This table contains calculated values of elastic constant C33 and elastic constant C44 for 13 crystals of space group P3m1. The calculations used r2SCAN+rVV10 and were carried out in the unnamed code.

\begin{tabular}{lrr}
\hline
crystal & C33 (GPa) & C44 (GPa) \\
\hline
YScInN3 & 362.75 & 98 \\
GaAlP2 & 196.14 & 43 \\
Al3As2P & 163.37 & 41 \\
In2SbP & 112.20 & 21 \\
CdSn2Se2S & 77.83 & 30 \\
Cd2TeSe & 77.00 & 11 \\
PtSO & 62.15 & 38 \\
Sn3TeSeS & 39.00 & 20 \\
Zr2SeS3 & 36.76 & 10 \\
ZrSeS & 36.69 & 10 \\
Bi5SbTe3Se3 & 34.59 & 24 \\
SnSeS & 28.17 & 8 \\
CdPbI4 & 21.68 & 6 \\
\hline
\end{tabular}

The largest value of elastic constant C44 is found for YScInN3, the smallest for CdPbI4. The two values are 98 GPa and 6 GPa. Crystals with a higher elastic constant C44 mostly have a higher elastic constant C33 as well. The tendency does not hold for PtSO compared with In2SbP. Although the elastic constant C44 of PtSO is higher (38 GPa against 21 GPa), its elastic constant C33, 62.15 GPa, is lower than the 112.20 GPa of In2SbP. Another exception occurs for Bi5SbTe3Se3 relative to Cd2TeSe. Elastic constant C44: 24 GPa for Bi5SbTe3Se3, 11 GPa for Cd2TeSe, so the elastic constant C44 of Bi5SbTe3Se3 is higher. Elastic constant C33: 34.59 GPa for Bi5SbTe3Se3, 77.00 GPa for Cd2TeSe, so the elastic constant C33 of Bi5SbTe3Se3 is lower.